**Calculated ionisation energy and mean nearest-neighbour distance of films that contain lanthanum**

In the following table, 10 films that contain lanthanum are compared by their ionisation energy and mean nearest-neighbour distance, each value calculated with PBE in CP2K 2026.2.

```
crystal           crystal structure                    film  ionisation energy (eV)  mean nearest-neighbour distance (Å)
NaLaO2(001)                I4_1/amd                  11.4 Å                     3.3                                 2.40
LaCuO2(11-20)                  R-3m                   7.7 Å                     3.8                                 1.95
LaAgO2(11-20)                  R-3m                   5.8 Å                     3.9                                 2.12
LaLuO3(11-20)                  P3m1                   5.6 Å                     4.0                                 2.19
LaLu2YO6(11-20)                   –   8 Å, Y at the surface                     4.4                                 2.17
LaLu2ScO6(11-20)                  –  8 Å, Sc at the surface                     4.8                                 2.10
La2O3(0001)                   P-3m1                  12.1 Å                     5.6                                 2.45
LaLu2AlO6(11-20)                  –  8 Å, Al at the surface                     6.7                                 1.96
LaTi2TaO8(100)                I-4m2                   3.5 Å                     6.9                                 1.85
LaCl3(0001)                  P6_3/m                   8.7 Å                     7.2                                 2.82
```

- Within this set, the mean nearest-neighbour distance and the ionisation energy do not follow each other in any clear way.
- Close in mean nearest-neighbour distance (1.95 Å and 1.96 Å), the crystals LaCuO2(11-20) and LaLu2AlO6(11-20) are far apart in ionisation energy, at 3.8 eV and 6.7 eV.
- At one end of the range lies LaCl3(0001), with an ionisation energy of 7.2 eV. At the other lies NaLaO2(001), with 3.3 eV.